# A table of mean nearest-neighbour distance and band gap for films that contain calcium

Each row is one of 12 films that contain calcium, and the columns give its mean nearest-neighbour distance and band gap as calculated with PBEsol using Quantum ESPRESSO 7.5.

```json
[
  {"crystal": "Ca3AgHg(100)", "crystal structure": "–", "film": "8 Å, Ag at the surface", "mean nearest-neighbour distance (Å)": 3.001, "band gap (eV)": 0.000},
  {"crystal": "Ca3Hg2(100)", "crystal structure": "–", "film": "8 Å, Hg at the surface", "mean nearest-neighbour distance (Å)": 3.086, "band gap (eV)": 0.000},
  {"crystal": "CaTe(110)", "crystal structure": "rock salt", "film": "11.1 Å", "mean nearest-neighbour distance (Å)": 3.085, "band gap (eV)": 1.187},
  {"crystal": "CaAl2O4(010)", "crystal structure": "P2_1/m", "film": "7.5 Å", "mean nearest-neighbour distance (Å)": 1.934, "band gap (eV)": 3.993},
  {"crystal": "CaCoNiP2(100)", "crystal structure": "I-4m2", "film": "5.7 Å", "mean nearest-neighbour distance (Å)": 2.312, "band gap (eV)": 0.000},
  {"crystal": "Ba2Ca3(110)", "crystal structure": "–", "film": "10 Å, Ba at the surface", "mean nearest-neighbour distance (Å)": 3.798, "band gap (eV)": 0.000},
  {"crystal": "Ba2Ca3Si5(100)", "crystal structure": "–", "film": "11 Å, Ba at the surface", "mean nearest-neighbour distance (Å)": 2.734, "band gap (eV)": 0.000},
  {"crystal": "CaAgP(10-10)", "crystal structure": "P-62m", "film": "12.0 Å", "mean nearest-neighbour distance (Å)": 2.673, "band gap (eV)": 0.000},
  {"crystal": "Ca2N(11-20)", "crystal structure": "–", "film": "9 Å, Ca at the surface", "mean nearest-neighbour distance (Å)": 2.261, "band gap (eV)": 0.000},
  {"crystal": "CaCl2(001)", "crystal structure": "Pnnm", "film": "10.3 Å", "mean nearest-neighbour distance (Å)": 2.638, "band gap (eV)": 5.063},
  {"crystal": "Ca2Au2Pb(100)", "crystal structure": "P4/mbm", "film": "7.9 Å", "mean nearest-neighbour distance (Å)": 2.936, "band gap (eV)": 0.000},
  {"crystal": "CaGeBP(100)", "crystal structure": "–", "film": "8 Å, Ge at the surface", "mean nearest-neighbour distance (Å)": 2.186, "band gap (eV)": 0.000}
]
```

Compare the mean nearest-neighbour distance and band gap columns: no clear pattern links them.